This table holds calculated volume per atom and density for 6 crystals that contain carbon. The calculations used PBE as implemented in VASP 6.6.1.

<table>
<tr><th>crystal</th><th>volume per atom (Å³)</th><th>density (g/cm³)</th></tr>
<tr><td>Si2Ge3Pb2C (Amm2)</td><td>24.0</td><td>6.07</td></tr>
<tr><td>Li4Te6CO (P-62m)</td><td>23.6</td><td>4.81</td></tr>
<tr><td>GePb3C6 (Cm)</td><td>17.8</td><td>7.15</td></tr>
<tr><td>Zr3Ti3In2C2 (P-4m2)</td><td>17.3</td><td>6.42</td></tr>
<tr><td>Hf4CS2N (P-3m1)</td><td>14.7</td><td>11.38</td></tr>
<tr><td>HfMo2SiC2 (P3m1)</td><td>13.1</td><td>8.94</td></tr>
</table>

Where the density is higher, the volume per atom is usually smaller. Si2Ge3Pb2C has a higher density than Li4Te6CO (6.07 g/cm³ against 4.81 g/cm³). Its volume per atom is nevertheless larger: 24.0 Å³ against 23.6 Å³. The larger volume per atom of Si2Ge3Pb2C is outweighed by its heavier atoms, 88 u on average against 68 u for Li4Te6CO. That is why Si2Ge3Pb2C is denser. Hf4CS2N has the highest density in the table (11.38 g/cm³), and Li4Te6CO has the lowest density (4.81 g/cm³).